**Crystals of space group Im-3m compared by volume per atom, formation energy and density**

The table lists the volume per atom, formation energy and density of 15 crystals of space group Im-3m, calculated with LDA in VASP. Densities from LDA are usually slightly too high, since its volumes are slightly smaller than measured. Not all of these crystals need be makeable: such calculations do not show this, and some exist only on paper.

| crystal | volume per atom (Å³) | formation energy (eV/atom) | density (g/cm³) |
|---|---|---|---|
| Rb4CaCd3Cl12 | 26.9 | -1.816 | 3.5 |
| Al7Ni3 | 14.0 | -0.496 | 4.3 |
| MoTe3O12 | 13.3 | -1.369 | 5.2 |
| Ba4Zr3SnO12 | 14.2 | -3.438 | 6.6 |
| Ba4Zr3PbO12 | 14.6 | -3.295 | 7.0 |
| Al3Ni4Ge | 11.5 | -0.587 | 7.0 |
| Al7Pt3 | 16.4 | -0.798 | 7.9 |
| V3Sb7 | 20.8 | -0.036 | 8.0 |
| AlNi4Ge3 | 12.0 | -0.270 | 8.3 |
| Mo3Sb7 | 21.4 | -0.068 | 8.8 |
| Ga7Pt3 | 16.5 | -0.542 | 10.8 |
| In7Pt3 | 20.6 | -0.459 | 11.2 |
| In3Pd12Pb | 15.5 | -0.411 | 12.3 |
| InPd12Pb3 | 15.9 | -0.339 | 13.2 |
| Ta3Mo5 | 15.9 | -0.162 | 13.4 |

The formation energy is highest for V3Sb7, at -0.036 eV/atom, and lowest for Ba4Zr3SnO12, at -3.438 eV/atom. Crystals with a higher density mostly have a higher formation energy as well. Compare In3Pd12Pb and V3Sb7: the density is 12.3 g/cm³ against 8.0 g/cm³, so higher for In3Pd12Pb, but the formation energy of In3Pd12Pb, -0.411 eV/atom, is lower than the -0.036 eV/atom of V3Sb7.